**Crystals of three elements: effective hole mass and minimum direct gap**

The table below gives the effective hole mass and minimum direct gap of 14 crystals of three elements, calculated with PBEsol in GPAW. Before these calculations, the structures were relaxed with LDA. The mean atomic mass is simply derived from the formula and is not a calculated result.

```
crystal	structure	hole mass (mₑ)	mean atomic mass (u)	minimum direct gap (eV)
Zn3TeS2	P3m1	0.234	65	0.31
ScInN2	P3m1	0.521	47	1.15
ZrHf3O8	P-4m2	1.137	63	4.36
NaGe3P3	Pmc2_1	0.561	48	1.34
Zn4WO7	F-43m	1.946	46	2.78
HfSiC2	P3m1	0.793	58	1.26
Si2N2O	Cmc2_1	2.046	20	5.24
ScInN2	R-3m	0.398	47	2.75
LiGe3P3	Pmc2_1	0.356	45	0.99
WAs2O7	P2_1/c	1.998	45	2.75
TiOF2	P4/mmm	0.525	25	2.05
Sr2IBr3	P-6m2	2.743	90	3.19
SiSe2O6	P2_1/c	2.586	31	4.34
SnSiO3	Amm2	1.071	39	2.43
```

At 5.24 eV, the minimum direct gap of Si2N2O is the largest in the table. That of Zn3TeS2, at 0.31 eV, is the smallest. There is a general tendency for the effective hole mass to be larger where the minimum direct gap is larger.

An exception can be seen in ScInN2 (R-3m), whose minimum direct gap (2.75 eV) is larger than that of HfSiC2 (1.26 eV), while its effective hole mass (0.398 mₑ) is smaller than that of HfSiC2 (0.793 mₑ). Likewise, ZrHf3O8 has a larger minimum direct gap than WAs2O7, at 4.36 eV against 2.75 eV, but a smaller effective hole mass, at 1.137 mₑ against 1.998 mₑ. For ZrHf3O8 and SiSe2O6, the minimum direct gap hardly differs (4.36 eV against 4.34 eV), while the effective hole mass differs clearly (1.137 mₑ against 2.586 mₑ). Of the crystals in the table, 7 contain oxygen. Their mean minimum direct gap is 3.42 eV, while that of the others is 1.57 eV.